The table below lists the Debye temperature and elastic constant C11 of 12 crystals of space group P3m1 that contain nitrogen, all calculated with PET-MAD-S 1.6 in UPET 0.3.1.

\begin{tabular}{lrr}
\hline
crystal & elastic Debye temperature (K) & C11 (GPa) \\
\hline
ZrTaNb2N4 & 662.10 & 487.41 \\
Hf2VCN2 & 544.17 & 434.50 \\
InB3N4 & 853.88 & 401.35 \\
ZrZnN2 & 547.04 & 371.76 \\
ZrHf3Nb2N6 & 474.91 & 364.69 \\
TaAlCN & 487.78 & 330.69 \\
InAlN2 & 553.63 & 283.12 \\
ScAl2InN4 & 591.95 & 278.49 \\
YAl2InN4 & 416.82 & 242.48 \\
Al3In3PN5 & 459.75 & 219.91 \\
Al2In4PN5 & 420.33 & 192.67 \\
Al6SbAs3N2 & 349.98 & 107.17 \\
\hline
\end{tabular}

The Debye temperature spans from 349.98 K for Al6SbAs3N2 up to 853.88 K for InB3N4. Crystals with a higher elastic constant C11 tend to have a higher Debye temperature as well, though the trend is not strict.

This does not hold for Hf2VCN2 and ScAl2InN4: the elastic constant C11 of Hf2VCN2 is higher (434.50 GPa compared with 278.49 GPa), but its Debye temperature is lower, 544.17 K against 591.95 K. The same happens with ZrHf3Nb2N6 and InAlN2, where ZrHf3Nb2N6 has a higher elastic constant C11 of 364.69 GPa against 283.12 GPa for InAlN2 and still ends up with a lower Debye temperature, 474.91 K as opposed to 553.63 K. For the 7 crystals that contain aluminium, the mean Debye temperature is 468.61 K. The rest of the table averages 616.42 K.